This table lists volume per atom, formation energy and band gap for 9 crystals of space group Cm that contain phosphorus, all calculated with PBEsol in VASP.

| crystal | volume per atom (Å³) | formation energy (eV/atom) | band gap (eV) |
|---|---|---|---|
| Al4Sb3P | 26.86 | -0.170 | 0.40 |
| Ga3InSb2AsP | 26.17 | -0.168 | 0.00 |
| Ga2In4As5P | 25.83 | -0.219 | 0.00 |
| AlGaIn2AsP3 | 23.33 | -0.307 | 0.94 |
| AlGaInBP4 | 18.98 | -0.206 | 0.46 |
| Al2B4Sb2As3P | 17.76 | 0.090 | 0.38 |
| NbAsP | 16.66 | -0.675 | 0.00 |
| Ta3Nb3As2P4 | 16.03 | -0.933 | 0.00 |
| B4SbAsP2 | 13.57 | -0.032 | 0.48 |

As far as this table goes, volume per atom and formation energy look unrelated.